# Crystals of space group Pm that contain silicon, with mean nearest-neighbour distance, density, formation energy and density of states near the Fermi level

We calculated the mean nearest-neighbour distance, density, formation energy and density of states near the Fermi level of 17 crystals of space group Pm that contain silicon with r2SCAN, using VASP. The table collects the results.

| crystal | mean nearest-neighbour distance (Å) | density (g/cm³) | formation energy (eV/atom) | DOS within 0.2 eV of the Fermi level (states/eV per atom) |
|---|---|---|---|---|
| Hf3Pt4Si | 2.572 | 15.694 | -1.0419 | 0.5 |
| Zr3TiSi4 | 2.571 | 5.301 | -0.9137 | 0.3 |
| HfTi3Si4 | 2.500 | 5.880 | -0.8036 | 0.3 |
| HfTi3Si3Ge | 2.524 | 6.362 | -0.7600 | 0.3 |
| HfTiNb2Si4 | 2.508 | 7.000 | -0.7163 | 0.5 |
| ZrTiTa2Si4 | 2.512 | 8.164 | -0.6534 | 0.4 |
| HfTi2IrSi4 | 2.497 | 8.032 | -0.6488 | 0.5 |
| Ti3VSi2Ge2 | 2.495 | 5.506 | -0.5957 | 0.5 |
| NiPd2RuSi4 | 2.368 | 7.360 | -0.5423 | 0.2 |
| ZrPt3Si2Ge2 | 2.486 | 10.688 | -0.5300 | 0.4 |
| HfTiIr2Si4 | 2.415 | 10.184 | -0.5178 | 0.5 |
| HfNiPt2Si4 | 2.399 | 9.983 | -0.5178 | 0.4 |
| NiRu3Si3Ge | 2.397 | 8.021 | -0.5010 | 0.4 |
| CoNi3Si2Ge2 | 2.286 | 7.256 | -0.3515 | 0.3 |
| Ni3PdSiGe3 | 2.355 | 8.016 | -0.3339 | 0.3 |
| CoNi3SiGe3 | 2.303 | 7.791 | -0.2937 | 0.3 |
| V2Co3PtSi2 | 2.340 | 9.031 | -0.2407 | 0.6 |

The formation energy ranges from -1.0419 eV/atom for Hf3Pt4Si up to -0.2407 eV/atom for V2Co3PtSi2. Crystals with a higher formation energy mostly have a smaller mean nearest-neighbour distance.

HfTiIr2Si4 and NiPd2RuSi4 go against this. HfTiIr2Si4 has the higher formation energy, -0.5178 eV/atom to -0.5423 eV/atom, while its mean nearest-neighbour distance of 2.415 Å is larger than the 2.368 Å of NiPd2RuSi4. If we group by whether the crystals contain cobalt, the 3 that do average -0.2953 eV/atom in formation energy, and the others -0.6483 eV/atom.